### Table of density and mean nearest-neighbour distance: crystals of space group P6_3/mmc

Below are the density and mean nearest-neighbour distance for 15 crystals of space group P6_3/mmc. All values are my own calculations, done with PBE+rVV10L in VASP.

```
crystal	density (g/cm³)	mean nearest-neighbour distance (Å)
BN	2.20	1.4499
MoN	9.09	2.1617
MoS2	4.87	2.4093
WS2	7.48	2.4171
TaS2	6.82	2.4784
Ge	5.05	2.4909
RuSe2	7.03	2.5020
SnS2	4.38	2.6348
Cu3Sn	8.92	2.6373
WTe2	9.52	2.7336
Ag	10.29	2.8954
BaAgAs	6.41	2.9436
Sc2In	4.94	2.9832
BaAgBi	7.59	3.1512
Y2In	5.77	3.1909
```

There is no clear tendency linking mean nearest-neighbour distance and density among these entries. Of all entries, Y2In comes out with the largest mean nearest-neighbour distance (3.1909 Å). The smallest mean nearest-neighbour distance is that of BN, at 1.4499 Å. SnS2 and Cu3Sn have nearly the same mean nearest-neighbour distance (2.6348 Å and 2.6373 Å) but clearly different densities: 4.38 g/cm³ and 8.92 g/cm³.